The table below lists density of states near the Fermi level and defect formation energy for 13 gold vacancies, all calculated with PBEsol in Quantum ESPRESSO 7.5.

```
crystal,crystal structure,defect,DOS within 0.4 eV of the Fermi level (states/eV per atom),defect formation energy (eV)
Al2Au,antifluorite,"Au vacancy, cell of 23 atoms",0.3,3.1
LaAl3Au,I4mm,"Au vacancy, cell of 24 atoms",0.3,2.5
Y3Au2,P4/mbm,"Au vacancy, cell of 29 atoms",1.1,2.5
Li2AuGe,F-43m,"Au vacancy, cell of 31 atoms",0.3,1.9
MnAu,CsCl type,"Au vacancy, cell of 31 atoms",0.6,1.6
NaLiAu2Ge2,Imm2,"Au vacancy, cell of 23 atoms",0.3,1.3
Au3Pd,I4/mmm,"Au vacancy (site 1 of 2), cell of 31 atoms",0.4,1.2
Au2PbP2,Cmcm,"Au vacancy (2-fold site), cell of 29 atoms",0.3,1.1
Ag3Au5,I4/mmm,"Au vacancy (next to 6 Ag and 6 Au), cell of 31 atoms",0.3,1.0
Ag3Au,P-6m2,"Au vacancy, cell of 35 atoms",0.3,0.9
HfAu2,I4/mmm,"Au vacancy, cell of 26 atoms",0.5,0.8
Au5Sb,R32,"Au vacancy (next to 10 Au and 2 Sb), cell of 23 atoms",0.3,0.4
Cu3Au,P-6m2,"Au vacancy, cell of 35 atoms",0.3,0.3
```

Knowing the defect formation energy here doesn't tell you much about the density of states near the Fermi level. Of all crystals in the table, the Au vacancy in Al2Au has the highest defect formation energy (3.1 eV) and the Au vacancy in Cu3Au the lowest defect formation energy (0.3 eV).

The defect energies listed are for neutral defects, with the pure elements as the source and sink of atoms.